### Table of net spin moment per atom and density of states near the Fermi level for crystals of space group I4/mmm

Calculations with WC in FLEUR yield the net spin moment per atom and density of states near the Fermi level of the 17 crystals of space group I4/mmm in the table. Before these calculations, the structures were relaxed with PBE. No calculation is needed for the mean atomic mass, which follows from the formula.

| crystal | net moment per atom (μB) | mean atomic mass (u) | DOS within 0.2 eV of the Fermi level (states/eV per atom) |
|---|---|---|---|
| Sr2VO4 | 0.118 | 41 | 0.338 |
| TiAl2Ni | 0.202 | 40 | 1.059 |
| Zr2VN3 | 0.229 | 46 | 0.538 |
| VPd3 | 0.233 | 93 | 0.982 |
| AlCo2Cu2 | 0.272 | 54 | 1.019 |
| TiAl2Rh | 0.325 | 51 | 0.875 |
| TiAl2Co | 0.327 | 40 | 0.803 |
| Zr2CrN3 | 0.438 | 46 | 0.337 |
| Ni2PdPt | 0.539 | 105 | 1.533 |
| CoCu2 | 0.540 | 62 | 0.837 |
| Ni2Pt | 0.543 | 104 | 1.624 |
| CoNi2Pd | 0.866 | 71 | 1.333 |
| Fe2Pd3Pt2 | 0.956 | 117 | 1.353 |
| Fe2Pt3 | 1.365 | 139 | 0.691 |
| Fe2Ni3 | 1.404 | 58 | 0.741 |
| MnFe3Ni4 | 1.669 | 57 | 0.969 |
| Tb2BiO2 | 2.373 | 112 | 2.340 |

Crystals with a higher mean atomic mass tend to have a larger net spin moment per atom as well. The tendency does not hold for Ni2PdPt and MnFe3Ni4: the mean atomic mass of Ni2PdPt is higher (105 u against 57 u), but its net spin moment per atom, 0.539 μB, is smaller than that of MnFe3Ni4, 1.669 μB. VPd3 likewise departs from the trend. With a higher mean atomic mass than Zr2CrN3 (93 u against 46 u), it has a net spin moment per atom that is smaller, 0.233 μB against 0.438 μB. The mean net spin moment per atom is 1.349 μB for the 4 crystals that contain iron and 0.539 μB for all others. No crystal in the table exceeds the net spin moment per atom of Tb2BiO2 (2.373 μB), and none falls below that of Sr2VO4 (0.118 μB).